**Crystals that contain selenium: mean nearest-neighbour distance and band gap**

This table collects 11 crystals that contain selenium together with their mean nearest-neighbour distance and band gap. The values come from calculations with r2SCAN+D3(BJ)-ATM, run in the unnamed code.

```json
[
  {"crystal": "SeO3", "structure": "R-3c", "mean nearest-neighbour distance (Å)": 1.8079, "band gap (eV)": 1.26},
  {"crystal": "W2Se3O3", "structure": "Cmm2", "mean nearest-neighbour distance (Å)": 2.0230, "band gap (eV)": 0.00},
  {"crystal": "Zn5Se2S3", "structure": "R3m", "mean nearest-neighbour distance (Å)": 2.3457, "band gap (eV)": 2.13},
  {"crystal": "Zn3Hg3Se2S4", "structure": "P1", "mean nearest-neighbour distance (Å)": 2.4014, "band gap (eV)": 0.64},
  {"crystal": "VWSeS3", "structure": "P3m1", "mean nearest-neighbour distance (Å)": 2.4030, "band gap (eV)": 0.00},
  {"crystal": "GaCuSe2", "structure": "I-42d", "mean nearest-neighbour distance (Å)": 2.4037, "band gap (eV)": 0.62},
  {"crystal": "ZnAlAsSe", "structure": "R3m", "mean nearest-neighbour distance (Å)": 2.4232, "band gap (eV)": 2.05},
  {"crystal": "Ti3ReSe3S5", "structure": "P3m1", "mean nearest-neighbour distance (Å)": 2.4609, "band gap (eV)": 0.00},
  {"crystal": "GaInSe2", "structure": "P-6m2", "mean nearest-neighbour distance (Å)": 2.5403, "band gap (eV)": 1.04},
  {"crystal": "InSe", "structure": "P-6m2", "mean nearest-neighbour distance (Å)": 2.6452, "band gap (eV)": 0.84},
  {"crystal": "K3Ta2NbSe9", "structure": "P4/mmm", "mean nearest-neighbour distance (Å)": 2.7392, "band gap (eV)": 0.00}
]
```

For this set of crystals, there is no clear link between the band gap and the mean nearest-neighbour distance. The largest mean nearest-neighbour distance belongs to K3Ta2NbSe9 (2.7392 Å), and the smallest to SeO3 (1.8079 Å).

One caution: these calculations can't show whether every crystal here can be made. Some are only known on paper.